For each of 11 crystals of the NiAs type, the file records the density and volume per atom as calculated with r2SCAN using the unnamed plane-wave code.

\begin{tabular}{lrr}
\hline
crystal & density (g/cm³) & volume per atom (Å³) \\
\hline
HfTe & 10.927 & 23.258 \\
AgSn & 8.133 & 23.132 \\
InAu & 11.594 & 22.327 \\
NbTe & 8.442 & 21.687 \\
LuS & 8.719 & 19.713 \\
PdGe & 8.827 & 16.841 \\
NbCu & 7.960 & 16.318 \\
NbS & 6.646 & 15.611 \\
AlCu & 5.683 & 13.226 \\
CoS & 6.130 & 12.325 \\
NbN & 8.331 & 10.655 \\
\hline
\end{tabular}

In most cases, the entries with a higher density are also those with a larger volume per atom. The trend does not hold for PdGe and AgSn. Although PdGe has the higher density of the two (8.827 g/cm³ versus 8.133 g/cm³), its volume per atom of 16.841 Å³ is smaller than that of AgSn (23.132 Å³). Throughout this data set, density is taken as mean atomic mass divided by volume per atom. In u and Å³ this gives u/Å³, and multiplying by 1.6605 converts it to g/cm³. The largest volume per atom in the table belongs to HfTe (23.258 Å³), and the smallest to NbN (10.655 Å³). NbTe and NbN have nearly the same density (8.442 g/cm³ and 8.331 g/cm³) but clearly different values of volume per atom (21.687 Å³ and 10.655 Å³).